The minimum direct gaps were calculated for 9 crystals that contain gallium. The method is HSE06@PBE. The program is GPAW. Before these calculations, the structures were relaxed with r2SCAN. The mean atomic mass comes from the formula, not from the calculations.

| crystal | minimum direct gap (eV) | mean atomic mass (u) |
|---|---|---|
| Al3GaH12 (R-3m) | 4.304 | 10 |
| Ga4P3F3 (Cm) | 2.895 | 43 |
| Al4GaB3As8 (Cm) | 1.218 | 51 |
| Ga5AsP4 (Cm) | 2.365 | 55 |
| GaBAs2 (Cm) | 1.008 | 58 |
| Mg2GaAgSe4 (Pmn2_1) | 2.508 | 68 |
| GaAgHg2S4 (Pmn2_1) | 1.280 | 88 |
| AlGa2Sb3 (Cm) | 0.800 | 89 |
| GaInAg2Se4 (I-4) | 1.082 | 90 |

The mean atomic mass and the minimum direct gap tend to move in opposite directions. A higher mean atomic mass mostly goes with a smaller minimum direct gap. Mg2GaAgSe4 is an exception. Its mean atomic mass is higher than that of Al4GaB3As8 (68 u against 51 u). But its minimum direct gap is larger: 2.508 eV against 1.218 eV. GaAgHg2S4 and GaBAs2 are another exception. GaAgHg2S4 has the higher mean atomic mass (88 u against 58 u), but its minimum direct gap is larger: 1.280 eV against 1.008 eV.